This table reports calculated formation energy and maximum zone-centre phonon frequency without LO shift for 11 crystals that contain tin. The calculations used PBEsol in VASP. The mean atomic mass requires no calculation, since it is fixed by the chemical formula.

| crystal | formation energy (eV/atom) | mean atomic mass (u) | max. phonon at Γ, no LO shift (cm⁻¹) |
|---|---|---|---|
| Ge3Sn3N8 (P-6) | 0.03 | 49.0 | 841.9 |
| HfSnSO (P3m1) | −1.53 | 86.3 | 432.5 |
| NaSiSn (P4/nmm) | 0.07 | 56.6 | 249.7 |
| ZrFe2Sn (Heusler) | −0.32 | 80.4 | 242.0 |
| In3Sn (Cm) | 0.08 | 115.8 | 159.2 |
| SnPb3O (Pm-3m) | −0.34 | 151.3 | 100.9 |
| SrSn2P2 (P-3m1) | −0.32 | 77.4 | 251.8 |
| SrSn3 (Cu3Au type) | −0.47 | 110.9 | 152.0 |
| K4SnO4 (P-43m) | −1.36 | 37.7 | 592.5 |
| Mg2CuSn (F-43m) | 0.04 | 57.7 | 252.7 |
| GeSn2N4 (P2_1/m) | 0.09 | 52.3 | 832.0 |

The maximum zone-centre phonon frequency without LO shift ranges from 100.9 cm⁻¹ for SnPb3O to 841.9 cm⁻¹ for Ge3Sn3N8. Across the table, mean atomic mass and maximum zone-centre phonon frequency without LO shift tend to run in opposite directions: crystals with a higher mean atomic mass mostly have a lower maximum zone-centre phonon frequency without LO shift. Comparing HfSnSO with NaSiSn gives a counterexample. The mean atomic mass of HfSnSO (86.3 u) exceeds that of NaSiSn (56.6 u), while the maximum zone-centre phonon frequency without LO shift of HfSnSO (432.5 cm⁻¹) is higher than that of NaSiSn (249.7 cm⁻¹).